PBEsol calculations in GPAW give the volume per atom and density of the 18 crystals of space group I-4m2 listed here. Mean atomic masses are taken from the formulas, not from the calculations.

```
crystal,mean atomic mass (u),volume per atom (Å³),density (g/cm³)
ScInGeTe4,106.1,28.91,6.09
SnBi2Se4,121.8,28.41,7.12
TiSnSe4,80.4,27.47,4.86
ZnCd2Se3,87.9,26.01,5.61
AlSb,74.4,22.60,5.46
Sc2GeS4,41.5,19.88,3.47
ScBSe3,58.5,19.86,4.89
BaSrAg4O4,72.0,17.33,6.90
Ni3Pd3Sb2,92.4,14.29,10.74
Sn2CO2,56.3,14.22,6.57
TiSnO4,38.4,12.66,5.04
TiMoC,51.9,12.63,6.83
Nb4CN2,58.8,11.85,8.24
Hf2WSiO8,58.1,11.75,8.20
TiMoN,52.6,11.71,7.46
HfSi4C5,35.1,11.41,5.10
Zr2HfTiN4,58.1,11.14,8.66
WSiO4,46.0,10.74,7.11
```

Of all entries, ScInGeTe4 has the largest volume per atom (28.91 Å³) and WSiO4 the smallest (10.74 Å³). In most cases, the crystals with the larger volume per atom also have the higher mean atomic mass. Against this tendency, Sc2GeS4 has a larger volume per atom than Nb4CN2 (19.88 Å³ against 11.85 Å³) and yet a lower mean atomic mass (41.5 u against 58.8 u). TiSnO4 and Zr2HfTiN4 also run against the tendency, since the volume per atom is larger for TiSnO4 (12.66 Å³ against 11.14 Å³) but the mean atomic mass of TiSnO4 (38.4 u) is lower than that of Zr2HfTiN4 (58.1 u).